Calculated band gap and volume per atom for crystals that contain cadmium

GPAW was used to calculate the band gap and volume per atom of 14 crystals that contain cadmium with revPBE, and the results were entered in the table. The mean atomic mass was not a calculated result. It followed directly from the chemical formula.

| crystal | structure | band gap (eV) | mean atomic mass (u) | volume per atom (Å³) |
|---|---|---|---|---|
| CdS | zinc blende | 1.1 | 72 | 26.6 |
| SrCd | CsCl type | 0.0 | 100 | 35.3 |
| ZnCd3O4 | P-43m | 0.0 | 58 | 16.0 |
| CdTe | wurtzite | 0.7 | 120 | 37.1 |
| ZnCdTe2 | P-4m2 | 0.8 | 108 | 33.5 |
| CdZnS2 | P-4m2 | 1.4 | 60 | 23.5 |
| Cd2TeSe | R3m | 0.3 | 108 | 33.7 |
| Cd2TeSe | P-4m2 | 0.5 | 108 | 33.7 |
| Cd4Se3S | P-43m | 0.7 | 90 | 29.5 |
| CaCd | CsCl type | 0.0 | 76 | 29.6 |
| ZnCdTeSe | Pmm2 | 0.5 | 96 | 30.3 |
| SrCaCd2 | Heusler | 0.0 | 88 | 32.5 |
| Al2CdS4 | spinel | 2.4 | 42 | 20.3 |
| ZnCdSe2 | P-4m2 | 0.8 | 84 | 27.2 |

- A higher mean atomic mass mostly went together with a larger volume per atom.
- The tendency did not hold for ZnCdTe2 and SrCd. With a higher mean atomic mass (108 u against 100 u), ZnCdTe2 nevertheless had the smaller volume per atom of the two (33.5 Å³ against 35.3 Å³).
- Averaged over the 5 crystals that contain tellurium, the volume per atom was 33.7 Å³, and over the rest 26.7 Å³.
- The volume per atom ranged from 16.0 Å³ for ZnCd3O4 to 37.1 Å³ for CdTe.

Calculations with revPBE usually underestimate band gaps compared with measurement, so the values here were expected to be too small.